# Crystals that contain germanium: band gaps

We ran revPBE calculations in GPAW on 7 crystals that contain germanium, and the table shows the resulting band gaps. The geometries were taken from an earlier relaxation with PBEsol. The mean atomic mass is included for reference and is fixed by the formula, not by any calculation.

```
crystal           band gap (eV)  mean atomic mass (u)
Ge2SnPb (Pmm2)              0.0                 117.8
Ge7Sn (P3m1)                0.0                  78.4
GeSnSeS (Pmc2_1)            0.7                  75.6
ZrTiSiGe (Pm)               0.0                  60.0
Ge3N4 (P6_3/m)              2.2                  39.1
ZrGeO4 (Cmmm)               1.5                  38.0
Ge2SiN4 (Pm)                3.0                  32.8
```

As a rule of thumb for this table, a higher mean atomic mass goes along with a smaller band gap, though not in every case. One exception to this is GeSnSeS, which has a higher mean atomic mass than ZrTiSiGe (75.6 u against 60.0 u), yet its band gap of 0.7 eV is larger than the 0.0 eV of ZrTiSiGe. For the 3 crystals that contain tin, the band gap averages 0.2 eV, whereas the other crystals come to 1.7 eV on average.